For 10 crystals of space group Pmm2, the shear modulus, minimum optical phonon frequency and longitudinal speed of sound were calculated with PET-OMat-S using UPET. The results are collected in the following table.

| crystal | shear modulus (GPa) | min. optical phonon at Γ (cm⁻¹) | longitudinal speed of sound (km/s) |
|---|---|---|---|
| La4Mn3FeSi4 | 29.0 | 72.7 | 3.18 |
| HfTiCuBi3 | 34.3 | 49.0 | 3.28 |
| LuHfNbAl | 22.6 | 60.2 | 3.60 |
| Fe3Ni4Pd2Pt3 | 82.7 | 72.6 | 3.88 |
| Mn3NiPdPt | 42.3 | 84.0 | 4.11 |
| HfTiCuSb3 | 44.2 | 65.1 | 4.15 |
| HfTiCuAs3 | 40.1 | 65.2 | 4.44 |
| Co3Ni3Sn2 | 52.5 | 95.8 | 4.91 |
| Ga3InSbN3 | 53.0 | 59.0 | 5.19 |
| MnFe2Co3Ni6 | 87.8 | 114.5 | 5.84 |

On the whole, the shear modulus is higher where the longitudinal speed of sound is higher, though the tendency is not strict. HfTiCuAs3 and Fe3Ni4Pd2Pt3 run against this tendency. HfTiCuAs3 has the higher longitudinal speed of sound of the two (4.44 km/s against 3.88 km/s), yet its shear modulus is lower (40.1 GPa against 82.7 GPa).